### Tabulated Fermi velocity and density of states near the Fermi level for crystals that contain zirconium

Collected below are the Fermi velocity and density of states near the Fermi level of 6 crystals that contain zirconium, obtained from PBEsol+SOC calculations carried out with FLEUR. The crystal structures had been relaxed beforehand with PBE. The mean atomic mass is not a calculated result. It follows directly from the chemical formula.

```json
[
  {"crystal": "ZrTaC2", "structure": "Pmmm", "mean Fermi velocity (×10⁵ m/s)": 6.204, "mean atomic mass (u)": 74.05, "DOS within 0.2 eV of the Fermi level (states/eV per atom)": 0.425},
  {"crystal": "ZrTaGe2", "structure": "Pmmm", "mean Fermi velocity (×10⁵ m/s)": 5.591, "mean atomic mass (u)": 104.36, "DOS within 0.2 eV of the Fermi level (states/eV per atom)": 0.518},
  {"crystal": "ZrTaSi2", "structure": "Pmmm", "mean Fermi velocity (×10⁵ m/s)": 5.520, "mean atomic mass (u)": 82.09, "DOS within 0.2 eV of the Fermi level (states/eV per atom)": 0.536},
  {"crystal": "Zr3Cd", "structure": "Cu3Au type", "mean Fermi velocity (×10⁵ m/s)": 2.717, "mean atomic mass (u)": 96.52, "DOS within 0.2 eV of the Fermi level (states/eV per atom)": 0.969},
  {"crystal": "MgZr3", "structure": "Cu3Au type", "mean Fermi velocity (×10⁵ m/s)": 2.205, "mean atomic mass (u)": 74.49, "DOS within 0.2 eV of the Fermi level (states/eV per atom)": 1.103},
  {"crystal": "Zr3Hf", "structure": "Cu3Au type", "mean Fermi velocity (×10⁵ m/s)": 4.308, "mean atomic mass (u)": 113.04, "DOS within 0.2 eV of the Fermi level (states/eV per atom)": 1.497}
]
```

The table shows a general tendency for the Fermi velocity to decrease with increasing density of states near the Fermi level, even if individual crystals depart from it. The tendency is not without exceptions. Thus Zr3Hf has a higher density of states near the Fermi level than Zr3Cd (1.497 states/eV per atom against 0.969 states/eV per atom), yet its Fermi velocity is higher: 4.308 ×10⁵ m/s compared with 2.717 ×10⁵ m/s. The density of states near the Fermi level ranges from 0.425 states/eV per atom for ZrTaC2 to 1.497 states/eV per atom for Zr3Hf.